Using VASP with PBE, the density and mean nearest-neighbour distance were calculated for 10 crystals that contain cadmium. The table shows the results. Unlike the other columns, the mean atomic mass is not calculated but taken from the formula.

| crystal | density (g/cm³) | mean atomic mass (u) | mean nearest-neighbour distance (Å) |
|---|---|---|---|
| La2CdP2Te (P-6m2) | 4.6 | 96.6 | 2.7358 |
| CdPbS2 (P3m1) | 5.2 | 95.9 | 2.6423 |
| CdZnS2 (Pmmn) | 5.4 | 60.5 | 2.5707 |
| Cd3TeSe2 (Imm2) | 5.4 | 103.8 | 2.7136 |
| Cd5Te2Se3 (Imm2) | 5.4 | 105.4 | 2.7192 |
| Zn2CdO3 (Imm2) | 5.9 | 48.5 | 2.0362 |
| CdO (P4_2/mnm) | 6.0 | 64.2 | 2.2003 |
| ZnCdO2 (Pmn2_1) | 6.0 | 52.4 | 2.0508 |
| BaCdO2 (P4/mmm) | 6.4 | 70.4 | 2.6197 |
| InCd (WC type) | 7.3 | 113.6 | 3.2645 |

The density and the mean nearest-neighbour distance show no clear relation in this table.

PBE usually gives volumes slightly larger than measured, and so densities slightly too low.